## Ionisation energy, electron affinity, mean nearest-neighbour distance and minimum direct gap of films with (010) faces

Each row gives ionisation energy, electron affinity, mean nearest-neighbour distance and minimum direct gap for one of 9 films with (010) faces. The values come from r2SCAN calculations in the unnamed code.

| crystal | crystal structure | film | ionisation energy (eV) | electron affinity (eV) | mean nearest-neighbour distance (Å) | minimum direct gap (eV) |
|---|---|---|---|---|---|---|
| SiO2(010) | Pna2_1 | 17.8 Å | 8.26 | 3.7 | 1.5969 | 4.6 |
| MgWO4(010) | P2/c | 11.5 Å | 7.31 | 3.3 | 1.8556 | 4.0 |
| LaTaO4(010) | C2/c | 5.7 Å | 7.06 | 2.5 | 1.9334 | 4.6 |
| ZrGeO4(010) | Cmmm | 10.1 Å | 7.17 | 5.9 | 1.9380 | 1.3 |
| YGaIn2N4(010) | Cm | 7.1 Å | 4.60 | 3.4 | 2.0122 | 1.2 |
| HfO2(010) | P2_1/c | 10.4 Å | 3.77 | 1.5 | 2.0258 | 2.3 |
| Li3AlGa2Se3S3(010) | Cm | 16.5 Å | 5.70 | 4.2 | 2.4099 | 1.7 |
| SrSnS2(010) | P2_1/c | 17.5 Å | 4.05 | 2.2 | 2.6865 | 2.0 |
| In3Sb2As(010) | Imm2 | 6.9 Å | 4.97 | 4.4 | 2.7254 | 0.9 |

In3Sb2As(010) and SiO2(010) mark the two ends of the mean nearest-neighbour distance range. The value is 2.7254 Å for In3Sb2As(010) and 1.5969 Å for SiO2(010). The ionisation energy and the mean nearest-neighbour distance tend to move in opposite directions in this table. An exception: In3Sb2As(010) has a higher ionisation energy than HfO2(010) (4.97 eV against 3.77 eV), yet its mean nearest-neighbour distance of 2.7254 Å is larger than the 2.0258 Å of HfO2(010).